Results for point defects in crystals that contain nitrogen: substitution energy and change in volume per atom

For 10 point defects in crystals that contain nitrogen, we calculated the substitution energy and change in volume per atom with PET-OMat-S, using UPET 0.3.1. The results are collected in the table below.

```
crystal	crystal structure	defect	substitution energy (eV)	change in volume (%)
Ge2SiN4	Imma	Bi-doped, cell of 28 atoms	5.0	5.07
Ti3CrN4	P4/mmm	Cl-doped, cell of 32 atoms	3.9	4.44
YSc2InN4	I4/mmm	Pb-doped, cell of 32 atoms	6.0	2.30
Si2SnN4	Pm	Cr-doped, cell of 28 atoms	2.8	1.69
HfTiN2	Pmmm	S-doped, +0.5% biaxial strain in the (100) plane, cell of 32 atoms	2.3	1.62
WMoN2	P3m1	In-doped, cell of 32 atoms	3.8	1.33
Ga2CdGeN4	I-4	Ag-doped, +1.5% biaxial strain in the (001) plane, cell of 32 atoms	1.9	-0.11
TiN	rock salt	Ni-doped, cell of 32 atoms	4.7	-0.35
HfWN2	P-6m2	Cr-doped, cell of 36 atoms	0.1	-1.17
AlGa2N3	P6_3mc	Si-doped, cell of 36 atoms	-0.8	-1.29
```

Of all the entries, Pb-doped YSc2InN4 reaches the highest substitution energy (6.0 eV), while Si-doped AlGa2N3 has the lowest substitution energy (-0.8 eV). As a rule, though not a strict one, the change in volume per atom increases along with the substitution energy. Compare Ni-doped TiN and Cr-doped Si2SnN4. Ni-doped TiN has the higher substitution energy, 4.7 eV against 2.8 eV, yet the change in volume per atom of Ni-doped TiN, at -0.35 %, is smaller than the 1.69 % of Cr-doped Si2SnN4.

We treat the defects as neutral and take their energies with respect to exchanging atoms with the pure elements.